Crystals of space group F-43m that contain germanium: density, maximum atomic spin moment and volume per atom

Listed below are the density, maximum atomic spin moment and volume per atom of 6 crystals of space group F-43m that contain germanium, as calculated with HSE06 in the unnamed code.

```
crystal   density (g/cm³)  max. spin moment of an atom (μB)  volume per atom (Å³)
Fe2CoGe               8.3                             3.085                 12.11
FeCoRuGe              9.5                             3.363                 12.62
MnCoRhGe              9.1                             3.956                 13.13
MnCoIrGe             11.9                             3.867                 13.25
MnCoPtGe             11.3                             4.133                 13.98
MnCoAuGe             10.3                             4.329                 15.47
```

As a tendency, volume per atom and maximum atomic spin moment rise together. Entries with a larger volume per atom generally show a larger maximum atomic spin moment. Against this tendency, MnCoIrGe has a larger volume per atom than MnCoRhGe (13.25 Å³ against 13.13 Å³) but a smaller maximum atomic spin moment (3.867 μB against 3.956 μB). The largest volume per atom in the table belongs to MnCoAuGe, at 15.47 Å³, and the smallest to Fe2CoGe, at 12.11 Å³.